The table below lists the formation energy and volume per atom of 10 crystals that contain germanium, as calculated with PBEsol in Quantum ESPRESSO.

```
crystal,formation energy (eV/atom),volume per atom (Å³)
Ti2Ta2Si3Ge (Pmm2),-0.430,15.3
Li2GeO3 (Cmc2_1),-2.035,10.6
NiPtGe2 (Pmn2_1),-0.421,14.7
NiPd2RuGe2 (P-6m2),-0.277,13.6
GeSb2O6 (P-31m),-1.305,13.2
Zr2SiGeO8 (Pm),-2.760,10.7
La2Zn3Ni2Pd2Ge3 (P-3m1),-0.523,17.0
TiGeO4 (I4_1/a),-2.357,9.4
ZrHfGe2O8 (P2),-2.556,12.2
PtMoGe (I4mm),-0.117,15.1
```

On the whole, the formation energy is higher where the volume per atom is larger, though the tendency is not without exceptions. Compare La2Zn3Ni2Pd2Ge3 with NiPd2RuGe2. The volume per atom of La2Zn3Ni2Pd2Ge3 is 17.0 Å³, that of NiPd2RuGe2 13.6 Å³, and yet the formation energy of La2Zn3Ni2Pd2Ge3 (−0.523 eV/atom) is lower than that of NiPd2RuGe2 (−0.277 eV/atom). Of all the crystals listed, PtMoGe has the highest formation energy (−0.117 eV/atom) and Zr2SiGeO8 the lowest (−2.760 eV/atom). The calculations leave open whether each of these crystals can be made, and some of them have so far existed only on paper.